Crystals of space group P-6m2: net spin moment per atom and density of states near the Fermi level

I calculated the net spin moment per atom and density of states near the Fermi level for 9 crystals of space group P-6m2 with LDA (VWN), using FLEUR, and put the results in the table below. The atomic positions and cells were relaxed with PBE first, and the calculations here were run on those structures.

| crystal | net moment per atom (μB) | DOS within 0.2 eV of the Fermi level (states/eV per atom) |
|---|---|---|
| NiCuIr2 | 0.000 | 1.689 |
| Co2NiCu | 0.990 | 0.985 |
| CoNiPd | 0.957 | 1.365 |
| Ni5Pd | 0.590 | 2.096 |
| Co5Pd | 1.423 | 0.950 |
| NiCuPt2 | 0.264 | 1.398 |
| Fe5Pd | 0.487 | 1.482 |
| Fe2TeSe | 0.000 | 1.665 |
| AlCo4Si | 0.000 | 1.425 |

Going up in density of states near the Fermi level, the net spin moment per atom mostly goes down: a higher density of states near the Fermi level tends to come with a smaller net spin moment per atom. One exception is Ni5Pd compared with AlCo4Si: the density of states near the Fermi level of Ni5Pd is higher (2.096 states/eV per atom against 1.425 states/eV per atom), but its net spin moment per atom is larger, at 0.590 μB against 0.000 μB.